## Crystals of four elements and their maximum zone-centre phonon frequency without LO shift, density, Young's modulus and bulk modulus

This table gives maximum zone-centre phonon frequency without LO shift, density, Young's modulus and bulk modulus for 11 crystals of four elements. The values are not measured. They were calculated with PET-MAD-S 1.6+D3(BJ), using UPET.

```
crystal            max. phonon at Γ, no LO shift (cm⁻¹)  density (g/cm³)  Young's modulus (GPa)  bulk modulus (GPa)
ZnCdSb3I (Cc)                                       199              6.0                  43.43               30.47
GaIn7TeSe7 (P3m1)                                   255              5.5                  39.12               28.66
Ga4Tl4Se7S (Pm)                                     277              6.5                  42.18               29.57
In3SbAsP (Cm)                                       310              5.5                  63.64               55.50
AlGa3TlSb5 (R3m)                                    320              5.8                  62.12               47.90
Hf2TiSnS8 (Cm)                                      356              5.0                  57.38               36.53
HfSnSe2S2 (P-3m1)                                   359              6.0                  63.10               41.11
Cd2SbPS6 (Cm)                                       527              4.1                  42.83               30.65
YSc2Al2N5 (R3m)                                     735              4.8                 366.59              208.11
GaCuW2O8 (P2)                                       830              8.2                 139.11              163.43
Si4GePbN8 (F-43m)                                  1019              6.3                 389.57              251.70
```

GaCuW2O8 has the highest density, 8.2 g/cm³. Cd2SbPS6 has the lowest, 4.1 g/cm³. Knowing the density of a crystal in this table does not tell us much about its Young's modulus.